# Volume per atom and band gap for a set of crystals that contain magnesium

Calculations with r2SCAN in VASP were carried out for 9 crystals that contain magnesium, and the resulting volume per atom and band gap are tabulated below.

```
crystal,structure,volume per atom (Å³),band gap (eV)
MgTiIn2O6,P4/mmm,11.371,0.00
Mg2SnPBr3,P4/mmm,25.620,0.00
NaMg2,Cmcm,25.592,0.00
MgZrTlIr,F-43m,18.294,0.79
Mg3P2,P-3m1,19.340,1.63
MgZn3CdSe5,Imm2,24.564,1.77
MgAlIn3CdS8,R3m,21.933,2.22
MgV2O6,C2/m,12.956,2.88
Mg2AlAgS4,I-4,21.875,2.90
```

For the crystals listed here, the band gap cannot be predicted from the volume per atom in any clear way.